**A computational survey of Poisson's ratio, Young's modulus, mean nearest-neighbour distance and transverse speed of sound in crystals of four elements**

Calculated values of the Poisson's ratio, Young's modulus, mean nearest-neighbour distance and transverse speed of sound are presented for 16 crystals of four elements. The calculations were carried out with the unnamed code at the PBE level.

```json
[
  {"crystal": "ScInTeS2 (Imm2)", "Poisson's ratio": 0.3263, "Young's modulus (GPa)": 12.86, "mean nearest-neighbour distance (Å)": 2.5411, "transverse speed of sound (km/s)": 1.185},
  {"crystal": "Sb4Te4SeS (Pm)", "Poisson's ratio": 0.2298, "Young's modulus (GPa)": 21.54, "mean nearest-neighbour distance (Å)": 2.8276, "transverse speed of sound (km/s)": 1.253},
  {"crystal": "Pb2BrClF2 (P4mm)", "Poisson's ratio": 0.3142, "Young's modulus (GPa)": 37.01, "mean nearest-neighbour distance (Å)": 2.7623, "transverse speed of sound (km/s)": 1.418},
  {"crystal": "MgPb2TeSe2 (Immm)", "Poisson's ratio": 0.3069, "Young's modulus (GPa)": 53.61, "mean nearest-neighbour distance (Å)": 2.9737, "transverse speed of sound (km/s)": 1.714},
  {"crystal": "Lu3ScAu4Sn4 (P-43m)", "Poisson's ratio": 0.2899, "Young's modulus (GPa)": 107.86, "mean nearest-neighbour distance (Å)": 2.8536, "transverse speed of sound (km/s)": 1.998},
  {"crystal": "MgZnCd2S4 (Amm2)", "Poisson's ratio": 0.3666, "Young's modulus (GPa)": 42.05, "mean nearest-neighbour distance (Å)": 2.4357, "transverse speed of sound (km/s)": 2.042},
  {"crystal": "Sr2SiN2Cl2 (C2/m)", "Poisson's ratio": 0.3172, "Young's modulus (GPa)": 41.13, "mean nearest-neighbour distance (Å)": 2.2781, "transverse speed of sound (km/s)": 2.249},
  {"crystal": "AlGaSbAs (R3m)", "Poisson's ratio": 0.2422, "Young's modulus (GPa)": 84.55, "mean nearest-neighbour distance (Å)": 2.5412, "transverse speed of sound (km/s)": 2.730},
  {"crystal": "Li2CuMo2O8 (P-1)", "Poisson's ratio": 0.2208, "Young's modulus (GPa)": 85.94, "mean nearest-neighbour distance (Å)": 1.8561, "transverse speed of sound (km/s)": 2.816},
  {"crystal": "Al2Ga2SbAs3 (Pm)", "Poisson's ratio": 0.2428, "Young's modulus (GPa)": 91.46, "mean nearest-neighbour distance (Å)": 2.5088, "transverse speed of sound (km/s)": 2.871},
  {"crystal": "AlGaAsN (P222_1)", "Poisson's ratio": 0.2923, "Young's modulus (GPa)": 121.87, "mean nearest-neighbour distance (Å)": 2.1157, "transverse speed of sound (km/s)": 3.182},
  {"crystal": "AlGaBAs3 (P3m1)", "Poisson's ratio": 0.2337, "Young's modulus (GPa)": 119.76, "mean nearest-neighbour distance (Å)": 2.2855, "transverse speed of sound (km/s)": 3.276},
  {"crystal": "AlGaIn2N4 (Pm)", "Poisson's ratio": 0.2827, "Young's modulus (GPa)": 194.67, "mean nearest-neighbour distance (Å)": 1.9907, "transverse speed of sound (km/s)": 3.584},
  {"crystal": "La4Zr3HfO14 (R-3m)", "Poisson's ratio": 0.2737, "Young's modulus (GPa)": 214.32, "mean nearest-neighbour distance (Å)": 2.1751, "transverse speed of sound (km/s)": 3.625},
  {"crystal": "HfAl2PbO6 (P4/mmm)", "Poisson's ratio": 0.2451, "Young's modulus (GPa)": 293.19, "mean nearest-neighbour distance (Å)": 2.0008, "transverse speed of sound (km/s)": 3.716},
  {"crystal": "Sc2AlGaO6 (R3)", "Poisson's ratio": 0.2960, "Young's modulus (GPa)": 213.88, "mean nearest-neighbour distance (Å)": 1.9523, "transverse speed of sound (km/s)": 4.300}
]
```

MgPb2TeSe2 shows the largest mean nearest-neighbour distance of the set (2.9737 Å). At the other end lies Li2CuMo2O8, with 1.8561 Å. On the whole, the data show an inverse tendency, with a lower transverse speed of sound mostly found alongside a larger mean nearest-neighbour distance. La4Zr3HfO14 and Li2CuMo2O8 run counter to this tendency. The mean nearest-neighbour distance of La4Zr3HfO14 (2.1751 Å) exceeds that of Li2CuMo2O8 (1.8561 Å), whereas the transverse speed of sound of La4Zr3HfO14 (3.625 km/s) is higher than that of Li2CuMo2O8 (2.816 km/s). ScInTeS2 and AlGaSbAs have nearly the same mean nearest-neighbour distance (2.5411 Å and 2.5412 Å) but clearly different values of the transverse speed of sound (1.185 km/s and 2.730 km/s).